Calculated volume per atom and band gap for crystals that contain fluorine

Each row is one of 9 crystals that contain fluorine. The volume per atom and band gap come from calculations with PBE. The program was GPAW.

| crystal | structure | volume per atom (Å³) | band gap (eV) |
|---|---|---|---|
| Rb2BrF | P4/mbm | 32.281 | 3.6 |
| Rb2ScInF6 | Fm-3m | 20.190 | 3.9 |
| ZrNbF6 | Fm-3m | 18.073 | 0.0 |
| ZrCrF6 | Fm-3m | 17.437 | 0.0 |
| SnF2 | fluorite | 17.014 | 3.3 |
| PbF2 | Pnma | 16.893 | 4.4 |
| Na3ZrF8 | Cmcm | 16.167 | 0.0 |
| KGaF4 | I4/mcm | 15.857 | 4.5 |
| AlH2F | P4/mmm | 10.720 | 2.0 |

The mean band gap is 0.0 eV for the 3 crystals that contain zirconium, and 3.6 eV for the rest. There is no clear link between band gap and volume per atom in this table.